The table below lists density, formation energy and volume per atom for 8 crystals that contain zinc, calculated with PET-MAD-S 1.6 in UPET 0.3.1. Unlike the other columns, mean atomic mass follows from the formula alone.

```
crystal             mean atomic mass (u)  density (g/cm³)  formation energy (eV/atom)  volume per atom (Å³)
ZnHg2Pb3Te6 (P3m1)                   154              6.5                     −0.2985                  39.6
ZnCdSe2 (Cm)                          84              5.4                     −0.7993                  25.7
ZnCd5BiAsP2 (Amm2)                    97              6.3                     −0.0336                  25.6
ZnSiSbP (R3m)                         62              4.4                      0.0781                  23.3
ZnCu2SnSe3S (P1)                      73              5.4                     −0.5071                  22.3
Zn2SeS (F-43m)                        60              4.8                     −0.9352                  21.1
ZnAg2SiS4 (I-4)                       55              4.4                     −0.6389                  20.8
ZnSe (rock salt)                      72              6.4                     −0.5461                  18.8
```

Of all entries, ZnHg2Pb3Te6 shows the largest volume per atom and ZnSe the smallest: 39.6 Å³ against 18.8 Å³. Mean atomic mass and volume per atom tend to rise together: where mean atomic mass is higher, volume per atom is usually larger. An exception: ZnSe has a mean atomic mass of 72 u against 60 u for Zn2SeS, so the higher value, but a volume per atom of 18.8 Å³ against 21.1 Å³, which is smaller.